# Films that contain tungsten compared by density of states near the Fermi level and work function

Below are 9 films that contain tungsten. For each, density of states near the Fermi level and work function were computed with revPBE in GPAW. Before these calculations, each structure was relaxed with PBEsol.

| crystal | crystal structure | film | DOS within 0.2 eV of the Fermi level (states/eV per atom) | work function (eV) |
|---|---|---|---|---|
| VWSi4(0001) | – | 8 Å, W at the surface | 0.54 | 4.26 |
| WMoSi4(100) | C2/m | 15.7 Å | 0.29 | 4.40 |
| TaWSi4(010) | Cmmm | 15.9 Å | 0.35 | 4.20 |
| In3W(111) | – | 9 Å, W at the surface | 1.33 | 4.17 |
| WSi2(001) | I4/mmm | 7.8 Å | 0.59 | 4.37 |
| ReW3(0001) | R-3m | 5.4 Å | 0.84 | 4.19 |
| WSnTe2S2(110) | Imm2 | 16.1 Å | 0.26 | 4.67 |
| NbW2Mo(010) | Cmm2 | 9.0 Å | 0.76 | 4.49 |
| ZrWTe8(100) | P422 | 19.4 Å | 0.52 | 4.55 |

- Sort the rows by work function, and the density of states near the Fermi level mostly falls.
- Exceptions exist. Take NbW2Mo(010): its work function, 4.49 eV, is larger than that of TaWSi4(010), 4.20 eV. Yet its density of states near the Fermi level, 0.76 states/eV per atom, is higher than that of TaWSi4(010), 0.35 states/eV per atom.
- The mean density of states near the Fermi level is 0.44 states/eV per atom for the 4 crystals that contain silicon, and 0.74 states/eV per atom for the rest.
- TaWSi4(010) and ReW3(0001) have nearly the same work function, 4.20 eV and 4.19 eV. Their density of states near the Fermi level differs clearly, 0.35 states/eV per atom against 0.84 states/eV per atom.
- The density of states near the Fermi level ranges from 0.26 states/eV per atom for WSnTe2S2(110) to 1.33 states/eV per atom for In3W(111).